## Sulfur vacancies in crystals that contain sulfur: gap between filled and empty levels, maximum shift of a host atom and outward shift of the neighbours

For 16 sulfur vacancies in crystals that contain sulfur, we calculated the gap between filled and empty levels, maximum shift of a host atom and outward shift of the neighbours with PBE in the unnamed code, and the results are listed in the table.

| crystal | crystal structure | defect | gap between filled and empty levels (eV) | max. shift of a host atom (Å) | mean outward shift of neighbours (Å) |
|---|---|---|---|---|---|
| MgS | rock salt | S vacancy, cell of 53 atoms | 1.24 | 0.073 | -0.07 |
| Ge4Te3S | Cm | S vacancy, cell of 31 atoms | 0.00 | 2.341 | -0.71 |
| Zr2Sn2SeS7 | Cm | S vacancy (site 3 of 5), cell of 23 atoms | 0.51 | 0.685 | 0.13 |
| MnS | R-3m | S vacancy, cell of 27 atoms | 0.59 | 0.584 | -0.22 |
| Zr2TeSeS2 | – | S vacancy (site 1 of 2), sheet, cell of 35 atoms | 0.00 | 0.470 | 0.46 |
| Mg6ZnS7 | R-3m | S vacancy (site 3 of 4), cell of 41 atoms | 0.50 | 0.084 | -0.08 |
| Al2S3 | Cc | S vacancy (site 1 of 3), cell of 29 atoms | 2.67 | 1.065 | 0.04 |
| Zn7CdS8 | P3m1 | S vacancy (site 8 of 8), cell of 47 atoms | 1.36 | 0.798 | -0.14 |
| BiSI | Pnma | S vacancy, cell of 23 atoms | 1.56 | 0.493 | -0.13 |
| Sc4SeS5 | – | S vacancy (site 3 of 5), sheet, cell of 29 atoms | 0.10 | 2.150 | 0.09 |
| ZnCdSeS | P3m1 | S vacancy, cell of 35 atoms | 1.13 | 0.939 | 0.04 |
| GeSnS4 | – | S vacancy, sheet, cell of 23 atoms | 0.50 | 0.353 | -0.17 |
| Zn2SeS | P-4m2 | S vacancy, cell of 31 atoms | 1.78 | 0.652 | -0.04 |
| RbK5S6 | Amm2 | S vacancy (site 1 of 2), cell of 35 atoms | 1.50 | 0.578 | -0.58 |
| WS2 | – | S vacancy, sheet, cell of 35 atoms | 1.29 | 0.093 | -0.02 |
| Cd4SeS3 | P3m1 | S vacancy (site 1 of 3), cell of 31 atoms | 1.27 | 0.765 | -0.20 |

In this table there is no clear relation between gap between filled and empty levels and outward shift of the neighbours. The outward shift of the neighbours runs from -0.71 Å for the S vacancy in Ge4Te3S up to 0.46 Å for the S vacancy in Zr2TeSeS2.